Volume per atom and density across crystals of two elements

For 13 crystals of two elements, volume per atom and density were calculated with PBEsol0, using the unnamed plane-wave code. The results are tabulated below. Atomic masses were taken from the formulas. They are not calculation output.

| crystal | structure | volume per atom (Å³) | density (g/cm³) | mean atomic mass (u) |
|---|---|---|---|---|
| PbS | rock salt | 25.7 | 7.7 | 119.6 |
| HgS | zinc blende | 25.1 | 7.7 | 116.3 |
| BeTe | zinc blende | 22.0 | 5.1 | 68.3 |
| CdO | rock salt | 12.6 | 8.5 | 64.2 |
| InP | zinc blende | 25.0 | 4.8 | 72.9 |
| ZnSe | zinc blende | 22.4 | 5.3 | 72.2 |
| NaCl | rock salt | 21.8 | 2.2 | 29.2 |
| AgBr | rock salt | 23.3 | 6.7 | 93.9 |
| NbRh | P4/mmm | 15.1 | 10.8 | 97.9 |
| InPd | CsCl type | 16.8 | 10.9 | 110.6 |
| SiC | zinc blende | 10.2 | 3.3 | 20.0 |
| MoP | WC type | 13.8 | 7.6 | 63.5 |
| GaAs | zinc blende | 22.3 | 5.4 | 72.3 |

A larger volume per atom generally goes with a higher mean atomic mass, though not in every case. Compare ZnSe and NbRh: volume per atom is 22.4 Å³ and 15.1 Å³, mean atomic mass is 72.2 u and 97.9 u. So ZnSe has the larger volume per atom but the lower mean atomic mass. With volume per atom of 25.1 Å³ and 25.0 Å³, HgS and InP are near twins in that respect. In mean atomic mass they differ: 116.3 u and 72.9 u.